## On the shear modulus and minimum optical phonon frequency of crystals that contain carbon

The following table gathers calculated shear modulus and minimum optical phonon frequency for 10 crystals that contain carbon. The calculations were performed in the unnamed code at the r2SCAN level.

```
crystal            shear modulus (GPa)  min. optical phonon at Γ (cm⁻¹)
RuW2MoC4 (Pmm2)                  248.7                           161.83
LaRuC (P4/nmm)                    30.6                            40.66
NbAlC2 (P-6m2)                   133.2                           234.11
Si10GeC (Cm)                      73.4                           111.52
Si2Ge3C (I-4m2)                   74.2                           100.49
VMoC (I-4m2)                     117.7                           141.91
RbSeCF3 (P2_1/c)                   3.7                            19.76
Ti2MoCN2 (I4/mmm)                187.8                           156.18
TaNbC (P-3m1)                    132.4                            76.55
Fe6Ge2C (P-62m)                   76.3                            75.18
```

The minimum optical phonon frequency and the shear modulus broadly rise together: where the one is higher, the other is usually higher as well. Compare Si10GeC with TaNbC. With 111.52 cm⁻¹ against 76.55 cm⁻¹, Si10GeC has a higher minimum optical phonon frequency, yet its shear modulus of 73.4 GPa is lower than the 132.4 GPa of TaNbC.